Maximum zone-centre phonon frequency without LO shift and lattice parameter a of crystals with the rock-salt structure

Here are the maximum zone-centre phonon frequency without LO shift and lattice parameter a of 6 crystals with the rock-salt structure, as obtained from rSCAN calculations with GPAW 26.7.0.

```
crystal	max. phonon at Γ, no LO shift (cm⁻¹)	a (Å)
YAs	177.0	5.816
AlAs	173.1	5.258
SrSe	136.8	6.268
SrTe	117.2	6.701
InAs	112.8	5.679
GaAs	110.1	5.328
```

SrTe has the largest lattice parameter a in the table at 6.701 Å, and AlAs the smallest lattice parameter a at 5.258 Å. For this set, knowing the maximum zone-centre phonon frequency without LO shift tells you little about the lattice parameter a. The series AlAs 5.258 Å, GaAs 5.328 Å, InAs 5.679 Å changes one element down a group, and the lattice parameter a increases at every step.